For 7 films with (010) faces, the ionisation energy, minimum direct gap and mean nearest-neighbour distance were computed with PBEsol using GPAW 26.7.0, and the results are collected in the following table.

```json
[
  {"crystal": "In3Sb2As(010)", "crystal structure": "Imm2", "film": "13.5 Å", "ionisation energy (eV)": 4.599, "minimum direct gap (eV)": 0.329, "mean nearest-neighbour distance (Å)": 2.6935},
  {"crystal": "PdPtSe4(010)", "crystal structure": "P2_1/c", "film": "11.8 Å", "ionisation energy (eV)": 4.601, "minimum direct gap (eV)": 0.404, "mean nearest-neighbour distance (Å)": 2.3892},
  {"crystal": "Ga4InSb2As3(010)", "crystal structure": "Cm", "film": "8.4 Å", "ionisation energy (eV)": 4.805, "minimum direct gap (eV)": 0.983, "mean nearest-neighbour distance (Å)": 2.5088},
  {"crystal": "Ga4TeSe5(010)", "crystal structure": "–", "film": "12 Å, Te at the surface", "ionisation energy (eV)": 5.168, "minimum direct gap (eV)": 1.302, "mean nearest-neighbour distance (Å)": 2.4010},
  {"crystal": "GaCuSeS(010)", "crystal structure": "Cc", "film": "11.5 Å", "ionisation energy (eV)": 5.261, "minimum direct gap (eV)": 1.072, "mean nearest-neighbour distance (Å)": 2.2902},
  {"crystal": "Al3GaS6(010)", "crystal structure": "Cm", "film": "7.2 Å", "ionisation energy (eV)": 5.907, "minimum direct gap (eV)": 1.462, "mean nearest-neighbour distance (Å)": 2.2406},
  {"crystal": "PtGeO3(010)", "crystal structure": "Cc", "film": "5.9 Å", "ionisation energy (eV)": 5.981, "minimum direct gap (eV)": 0.456, "mean nearest-neighbour distance (Å)": 1.8686}
]
```

An inverse relation between mean nearest-neighbour distance and ionisation energy is observed: a larger mean nearest-neighbour distance mostly goes with a lower ionisation energy. This does not hold for Ga4InSb2As3(010) compared with PdPtSe4(010). With a larger mean nearest-neighbour distance, 2.5088 Å versus 2.3892 Å, Ga4InSb2As3(010) nonetheless has a higher ionisation energy, 4.805 eV versus 4.601 eV.